Zinc-doped crystals, calculated substitution energy, change in volume per atom and distance to the site's neighbours

Given below: substitution energy, change in volume per atom and distance to the site's neighbours of 8 zinc-doped crystals. All values were calculated with PET-OMAD-S, using UPET 0.3.1.

\begin{tabular}{lrrrrr}
\hline
crystal & crystal structure & defect & substitution energy (eV) & change in volume (\%) & mean distance to neighbours (Å) \\
\hline
AlGa2P3 & P3m1 & Zn-doped, cell of 24 atoms & 0.85 & -0.176 & 2.34 \\
Al3GaInAs5 & R3m & Zn-doped, cell of 40 atoms & 0.81 & -0.076 & 2.45 \\
Ti4AlInC2 & P-6m2 & Zn-doped, cell of 32 atoms & 0.60 & -0.158 & 2.97 \\
AlGaAg2Te4 & I-4 & Zn-doped, cell of 32 atoms & 0.32 & -0.379 & 2.62 \\
GaCu6Sn & P-6m2 & Zn-doped, cell of 48 atoms & 0.15 & -0.185 & 2.63 \\
Mg5Ge & R32 & Zn-doped, cell of 24 atoms & 0.04 & -1.690 & 3.04 \\
Ag & hcp & Zn-doped, cell of 36 atoms & -0.17 & -0.435 & 2.84 \\
MgAl2 & I4\_1/amd & Zn-doped, +1.5\% biaxial strain in the (001) plane, cell of 24 atoms & -0.19 & -0.560 & 2.64 \\
\hline
\end{tabular}

Zn-doped AlGa2P3 has the highest substitution energy in the table, 0.85 eV, and Zn-doped MgAl2 the lowest, -0.19 eV. In most cases, the crystal with the higher substitution energy also has the larger change in volume per atom. This does not hold for Zn-doped AlGa2P3 and Zn-doped Al3GaInAs5. The substitution energy of Zn-doped AlGa2P3, 0.85 eV, exceeds the 0.81 eV of Zn-doped Al3GaInAs5, but the change in volume per atom of Zn-doped AlGa2P3 is smaller: -0.176 % against -0.076 %. Mean substitution energy: 0.48 eV for the 5 crystals that contain aluminium, 0.01 eV for the rest. The defects are neutral, and their energies are for atoms exchanged with the pure elements.